The following table gives longitudinal speed of sound, minimum direct gap and shear modulus for 12 crystals that contain nitrogen. Each value is a calculated one. The method is PBEsol, and the program is the unnamed code.

```
crystal      structure  longitudinal speed of sound (km/s)  minimum direct gap (eV)  shear modulus (GPa)
Y2Sc5InN8       P4/mmm                                8.37                    0.162                  136
Y3Sc2AlN6         C2/m                                8.21                    0.200                  125
B3AsPN            P3m1                                8.96                    0.237                  109
Si5PbN8           R-3m                                9.31                    1.049                  188
Y2Sc2InN5         C2/m                                7.58                    1.220                  118
YGaInN3           P3m1                                6.14                    1.407                   68
AlCdNO          Pmc2_1                                6.26                    1.477                   52
HfGe2N4             Cc                                6.01                    1.532                   92
Ga3P2N          Cmc2_1                                6.40                    1.650                   63
Y3AlN4            P3m1                                5.95                    2.065                   32
Th2BrN2Cl       P2_1/m                                4.01                    2.509                   44
Ca3LiMgB3N6       R-3m                                7.72                    2.677                   49
```

In this table, the shear modulus of Si5PbN8 is the highest, at 188 GPa. That of Y3AlN4 is the lowest, at 32 GPa. In most cases, a higher shear modulus comes with a smaller minimum direct gap. Si5PbN8 and Y3Sc2AlN6 break the pattern. The shear modulus is 188 GPa for Si5PbN8 and 125 GPa for Y3Sc2AlN6. The minimum direct gap is 1.049 eV for Si5PbN8 and 0.200 eV for Y3Sc2AlN6, so that of Si5PbN8 is larger. Ca3LiMgB3N6 and Y3AlN4 also break the trend. Ca3LiMgB3N6 has the higher shear modulus, 49 GPa compared with 32 GPa. But its minimum direct gap, 2.677 eV, is larger than the 2.065 eV of Y3AlN4. A mean shear modulus of 126 GPa holds for the 3 crystals that contain scandium. The other crystals have a mean shear modulus of 77 GPa.